# Table of films that contain titanium with their density of states near the Fermi level, mean nearest-neighbour distance, surface energy and work function

Each row of the table belongs to one of 13 films that contain titanium and shows its density of states near the Fermi level, mean nearest-neighbour distance, surface energy and work function, as the unnamed code calculates them with r2SCAN.

```
crystal	crystal structure	film	DOS within 0.2 eV of the Fermi level (states/eV per atom)	mean nearest-neighbour distance (Å)	surface energy (J/m²)	work function (eV)
TiSiGe(001)	C2/c	10.8 Å	0.58	2.533	1.8	3.9
Ti6NO2(11-20)	P-31m	10.2 Å	0.98	2.039	2.7	3.5
TiNiSi4(11-20)	R-3m	5.5 Å	0.49	2.326	1.6	4.7
MgTi(110)	CsCl type	14.1 Å	1.46	2.839	1.4	3.8
Ti3AlN4(11-20)	P3m1	6.4 Å	0.34	1.880	1.7	3.5
Ti2In5(100)	P4/mbm	14.9 Å	0.82	2.922	1.2	3.9
Ti2Mo5(100)	C2/m	9.8 Å	0.87	2.645	2.7	3.8
TiTaC(11-20)	P3m1	7.6 Å	0.66	2.076	3.2	3.3
TiB2(10-11)	P6/mmm	12.1 Å	0.24	1.929	3.2	4.6
Ti3Al2Mo(10-10)	P-3m1	15.4 Å	0.59	2.676	2.4	4.0
HfTi4N4(001)	I4/m	8.4 Å	0.45	2.049	1.6	2.8
TiMo(010)	Cmmm	7.0 Å	1.15	2.663	2.4	4.8
TiMo3C2N2(11-20)	P-3m1	7.1 Å	0.55	2.069	3.1	3.9
```

Of all entries, Ti2In5(100) has the largest mean nearest-neighbour distance, at 2.922 Å, and Ti3AlN4(11-20) the smallest mean nearest-neighbour distance, at 1.880 Å. The density of states near the Fermi level and the mean nearest-neighbour distance tend to rise together: a higher density of states near the Fermi level usually comes with a larger mean nearest-neighbour distance. The tendency does not hold for Ti6NO2(11-20) and TiSiGe(001). Although Ti6NO2(11-20) has a higher density of states near the Fermi level (0.98 states/eV per atom against 0.58 states/eV per atom), its mean nearest-neighbour distance is smaller than that of TiSiGe(001) (2.039 Å against 2.533 Å).